A comparison of static permittivity, band gap and volume per atom among crystals that contain oxygen

This section collects the static permittivity, band gap and volume per atom of 10 crystals that contain oxygen. Every value was obtained from r2SCAN+D3(BJ) calculations carried out in the unnamed code.

| crystal | static relative permittivity | band gap (eV) | volume per atom (Å³) |
|---|---|---|---|
| TiO2 (I4_1/amd) | 44.73 | 2.522 | 11.31 |
| GeO2 (rutile) | 12.60 | 2.605 | 9.24 |
| Ta2O5 (Pmmn) | 41.43 | 2.858 | 13.75 |
| La2O3 (P-3m1) | 24.86 | 4.230 | 16.26 |
| ZrO2 (P4_2/nmc) | 49.16 | 4.607 | 11.19 |
| Sr2SiO4 (I4/mmm) | 16.03 | 4.707 | 11.86 |
| Ca2SiO4 (I4/mmm) | 14.19 | 4.901 | 10.45 |
| MgO (rock salt) | 9.33 | 5.835 | 9.15 |
| CaMgC2O6 (R-3) | 7.42 | 5.887 | 10.53 |
| HfSiO4 (I4_1/amd) | 11.46 | 6.028 | 10.71 |

At 49.16, the static permittivity of ZrO2 is highest among these crystals, and at 7.42, that of CaMgC2O6 is lowest. Sorting the crystals by static permittivity reveals a general tendency for the band gap to be smaller where the static permittivity is higher. A counterexample is provided by ZrO2, whose static permittivity of 49.16 is higher than the 12.60 of GeO2, while its band gap of 4.607 eV is larger than that of GeO2, which is 2.605 eV.